Values of electron affinity and band gap calculated for sheets that contain germanium

Calculated values of electron affinity and band gap for 6 sheets that contain germanium are collected in the table. All calculations used LDA and were run in GPAW. Structural relaxation preceded these calculations and used r2SCAN+D3(BJ).

| crystal | form | electron affinity (eV) | band gap (eV) |
|---|---|---|---|
| Ge3As2P | single layer | 4.1 | 1.5 |
| CdGeBr6 | single layer | 5.4 | 1.4 |
| GeAs | 2 layers | 4.3 | 0.8 |
| GeSn2Se6 | single layer | 5.5 | 0.4 |
| CrGeTe3 | 2 layers | 4.9 | 0.3 |
| GeSnSe4 | single layer | 5.6 | 0.2 |

The band gap broadly decreases as the electron affinity increases across the table. CdGeBr6 is an exception: its electron affinity is larger than that of GeAs (5.4 eV against 4.3 eV), yet its band gap is larger (1.4 eV against 0.8 eV). No crystal in the table exceeds Ge3As2P in band gap, at 1.5 eV, and none falls below GeSnSe4, at 0.2 eV.